**Electron affinity and ionisation energy in a set of films that contain oxygen**

In this example we look at 7 films that contain oxygen. For each of them the table gives the electron affinity and ionisation energy, all calculated with RPBE using SIESTA 5.4.2. It is important to know that the atomic positions and cell shapes came from an earlier relaxation with PBEsol.

```
crystal         crystal structure    film  electron affinity (eV)  ionisation energy (eV)
MgZn3O4(010)                   Cm   6.5 Å                    3.33                     5.5
ZrO2(100)                P4_2/nmc   7.2 Å                    2.08                     5.5
LaCuSeO(100)               P4/nmm   6.0 Å                    1.87                     3.0
SiO2(001)                  rutile   4.0 Å                    4.95                     6.8
NbVO5(010)                     Cm   3.7 Å                    4.20                     6.4
NbGaO4(010)                  Cmmm  10.0 Å                    5.32                     7.0
Ti3Zn2O8(0001)               R-3m   9.4 Å                    4.02                     6.5
```

- Of all the crystals listed, NbGaO4(010) has the largest electron affinity (5.32 eV) and LaCuSeO(100) the smallest (1.87 eV).
- The electron affinity and the ionisation energy generally go up together here: where the electron affinity is larger, the ionisation energy is usually higher too.
- Not every pair follows the trend, however. NbVO5(010) has a larger electron affinity than Ti3Zn2O8(0001), with 4.20 eV compared with 4.02 eV, but its ionisation energy of 6.4 eV is lower than the 6.5 eV of Ti3Zn2O8(0001).